**Calculated densities of states near the Fermi level of crystals that contain tantalum**

The table lists the calculated densities of states near the Fermi level of 16 crystals that contain tantalum, obtained with LDA in FLEUR MaX-R8.1. The calculations use structures relaxed earlier with PBE+D3(BJ). Mean atomic mass is fixed by the formula and needs no calculation.

| crystal | structure | DOS within 0.2 eV of the Fermi level (states/eV per atom) | mean atomic mass (u) |
|---|---|---|---|
| TaBi2SbI2 | P-6m2 | 0.712 | 162.41 |
| TaBi2SbBr2 | P-6m2 | 0.488 | 146.75 |
| TaSbI | P3m1 | 0.733 | 143.20 |
| TaBi2SbCl2 | P-6m2 | 0.463 | 131.93 |
| TaBi2SbF2 | P-6m2 | 0.383 | 126.44 |
| TaWAs2Cl2 | P-6m2 | 0.547 | 97.59 |
| TaMoI2N2 | P-6m2 | 0.707 | 93.12 |
| Ta2SiS2 | R-3m | 0.363 | 90.82 |
| TaMoSe2S2 | P-6m2 | 0.447 | 83.16 |
| TaReS4 | P-6m2 | 0.733 | 82.57 |
| TaSbAs2F2 | P-6m2 | 0.277 | 81.76 |
| TaS2 | CdI2 type | 0.480 | 81.69 |
| TaS2 | P6_3/mmc | 0.754 | 81.69 |
| TaMoBr2N2 | P-6m2 | 0.780 | 77.45 |
| TaPF | P3m1 | 0.649 | 76.97 |
| ZrTaS4 | P-6m2 | 0.459 | 66.74 |

Mean atomic mass and density of states near the Fermi level are not clearly related in these crystals. Along TaBi2SbF2 0.383 states/eV per atom, TaBi2SbCl2 0.463 states/eV per atom, TaBi2SbBr2 0.488 states/eV per atom, TaBi2SbI2 0.712 states/eV per atom, with one element descending its group, the density of states near the Fermi level grows at every step.

Such calculations leave open whether every one of these crystals can be made, and some are known only on paper.